### Density, density of states near the Fermi level and mean nearest-neighbour distance of crystals of four elements

All entries are calculated values: the density, density of states near the Fermi level and mean nearest-neighbour distance of 14 crystals of four elements, computed with LDA using CP2K.

\begin{tabular}{lrrrr}
\hline
crystal & structure & density (g/cm³) & DOS within 0.2 eV of the Fermi level (states/eV per atom) & mean nearest-neighbour distance (Å) \\
\hline
Al2CuGeS5 & P3m1 & 3.89 & 0.3 & 2.3817 \\
Al3SbAsN & P3m1 & 4.13 & 0.2 & 2.2061 \\
YScBN3 & I4mm & 4.57 & 0.1 & 1.6568 \\
Ga3BAs3N & Cm & 5.57 & 0.1 & 2.0204 \\
InBSbP & Pmm2 & 5.59 & 0.4 & 2.1854 \\
In4PClO4 & C2/m & 5.61 & 0.3 & 2.2306 \\
Sn2TeSe2S & P3m1 & 6.11 & 0.5 & 2.7524 \\
GaInTeSe2 & R3m & 6.52 & 0.3 & 2.6999 \\
InBSbAs & R3m & 6.56 & 0.4 & 2.2717 \\
Cd4SnTe2S3 & I4mm & 6.56 & 0.2 & 2.6921 \\
CsYNi4As4 & C2/m & 6.59 & 0.6 & 2.4372 \\
GaIn2Te2Se & Immm & 6.81 & 0.3 & 2.8739 \\
Cd4SnTe4Se & R3m & 7.31 & 0.2 & 2.9422 \\
Bi4SbIO4 & C2/m & 9.42 & 0.1 & 2.4945 \\
\hline
\end{tabular}

Mean nearest-neighbour distance and density are positively correlated in this set: crystals whose mean nearest-neighbour distance is larger mostly have a higher density. One exception concerns Al2CuGeS5 and InBSbP. The mean nearest-neighbour distance is larger for Al2CuGeS5 (2.3817 Å) than for InBSbP (2.1854 Å), whereas the density is lower for Al2CuGeS5 (3.89 g/cm³) than for InBSbP (5.59 g/cm³). Separating the 3 crystals that contain nitrogen from the others gives mean densities of 4.76 g/cm³ and 6.45 g/cm³, respectively. Bi4SbIO4 and Al2CuGeS5 mark the two ends of the density range, at 9.42 g/cm³ and 3.89 g/cm³ respectively. Calculations such as these cannot establish that every crystal listed can be made. Some of them exist only on paper.